Computed substitution energy, change in volume per atom and distance to the site's neighbours in carbon-doped crystals

Calculations with r2SCAN+D3(BJ)-ATM, performed in the unnamed code, provide the substitution energy, change in volume per atom and distance to the site's neighbours of the 10 carbon-doped crystals gathered in the following table.

```
crystal,crystal structure,defect,substitution energy (eV),change in volume (%),mean distance to neighbours (Å)
ZnS,R3m,"C-doped, cell of 40 atoms",6.4,-1.954,2.057
ZnTe,zinc blende,"C-doped, cell of 32 atoms",5.7,-1.596,2.441
AlN,wurtzite,"C-doped, +2.4% biaxial strain in the (0001) plane, cell of 48 atoms",4.7,0.077,1.981
YAl3In2N6,P3m1,"C-doped, cell of 48 atoms",4.3,0.534,2.233
NbO,Pm-3m,"C-doped, cell of 24 atoms",4.3,0.724,2.073
In6As5P,P3m1,"C-doped, cell of 48 atoms",3.4,-2.261,2.235
Sb2AsS2,C2/m,"C-doped, cell of 30 atoms",3.2,-1.809,2.071
Hf4InN3,P6_3/mmc,"C-doped, cell of 48 atoms",1.0,0.307,2.235
WMoN2,P3m1,"C-doped, cell of 32 atoms",0.2,0.203,2.160
TaW2Mo2N5,P3m1,"C-doped, cell of 40 atoms",-0.3,0.057,2.170
```

Among these crystals, C-doped NbO has the largest change in volume per atom, at 0.724 %, while C-doped In6As5P has the smallest, at −2.261 %. For these crystals, the change in volume per atom and the substitution energy appear to vary independently of one another. The 5 crystals that contain nitrogen have a mean change in volume per atom of 0.236 %, compared with −1.379 % for the rest.